**Change in volume per atom, distance to the site's neighbours and substitution energy across a set of tellurium-doped crystals that contain arsenic**

The following table summarises calculated change in volume per atom, distance to the site's neighbours and substitution energy for 9 tellurium-doped crystals that contain arsenic, obtained with MACE-MPA-0 in MACE.

```
crystal    crystal structure                      defect  change in volume (%)  mean distance to neighbours (Å)  substitution energy (eV)
Al4SbAs3                 R3m  Te-doped, cell of 32 atoms                  1.19                            2.704                      0.37
GaAlAs2                   Cm  Te-doped, cell of 24 atoms                  1.37                            2.691                      0.32
Al6SbAs5                P3m1  Te-doped, cell of 48 atoms                  0.76                            2.698                      0.38
Al2InAsP2               P3m1  Te-doped, cell of 54 atoms                  0.79                            2.752                      0.23
Ga4SbAsP2                R3m  Te-doped, cell of 32 atoms                  1.86                            2.693                      0.26
AlGa7As8                  Pm  Te-doped, cell of 32 atoms                  1.22                            2.715                      0.14
Al2SbAs                P-4m2  Te-doped, cell of 32 atoms                  1.28                            2.754                      0.20
AlGa2As3                P3m1  Te-doped, cell of 24 atoms                  1.66                            2.695                      0.32
In3SbAs2               I-4m2  Te-doped, cell of 30 atoms                  0.56                            2.934                     -0.20
```

The distance to the site's neighbours ranges from 2.691 Å for Te-doped GaAlAs2 to 2.934 Å for Te-doped In3SbAs2. The substitution energy and the distance to the site's neighbours broadly move in opposite directions. Where the substitution energy is higher, the distance to the site's neighbours is usually smaller. A counterexample is provided by Te-doped Al4SbAs3, whose substitution energy of 0.37 eV is higher than the 0.26 eV of Te-doped Ga4SbAsP2, while its distance to the site's neighbours of 2.704 Å is larger than that of Te-doped Ga4SbAsP2, which is 2.693 Å.

The energies listed are for neutral defects, where atoms are exchanged with the pure elements.